Density of states near the Fermi level, distance to the site's neighbours and change in volume per atom of point defects in crystals that contain silicon: calculated values

For 10 point defects in crystals that contain silicon I computed the density of states near the Fermi level, distance to the site's neighbours and change in volume per atom with GFN1-xTB in tblite 0.8.0. The table gives the results.

| crystal | crystal structure | defect | DOS within 0.4 eV of the Fermi level (states/eV per atom) | mean distance to neighbours (Å) | change in volume (%) |
|---|---|---|---|---|---|
| Si5Ge4C | I-4m2 | 20% Ga | 0.21 | 2.546 | 2.4 |
| Si4Ge3C | P-43m | Pb-doped, cell of 32 atoms | 0.21 | 2.667 | 1.9 |
| Si3Ge7C6 | Cm | 16.7% P | 0.21 | 2.527 | 5.9 |
| Si4Ge2SnC3 | Cm | 11.1% B | 0.19 | 1.988 | 1.1 |
| SiGe4C | P3m1 | Ga-doped, cell of 24 atoms | 0.19 | 2.466 | 0.7 |
| Si3Ge2C | P3m1 | 8.33% Ga, +2.25% biaxial strain in the (0001) plane | 0.16 | 2.514 | 0.9 |
| Si2Ge7Sn | R3m | 25% Ga | 0.16 | 2.539 | 1.3 |
| Si4GeSnC4 | Cm | N-doped, cell of 30 atoms | 0.15 | 1.960 | −0.5 |
| Si3Ge4Sn | P3m1 | Ga-doped, cell of 32 atoms | 0.13 | 2.498 | −1.1 |
| Si3C | P-4m2 | 3.33% P, +1.2% biaxial strain in the (001) plane | 0.11 | 2.294 | −0.6 |

Crystals with a higher density of states near the Fermi level mostly have a larger change in volume per atom as well. Ga-doped SiGe4C and Si2Ge7Sn with 25% Ga go against this. Ga-doped SiGe4C has the higher density of states near the Fermi level of the two (0.19 states/eV per atom against 0.16 states/eV per atom), but its change in volume per atom of 0.7 % is smaller than the 1.3 % of Si2Ge7Sn with 25% Ga.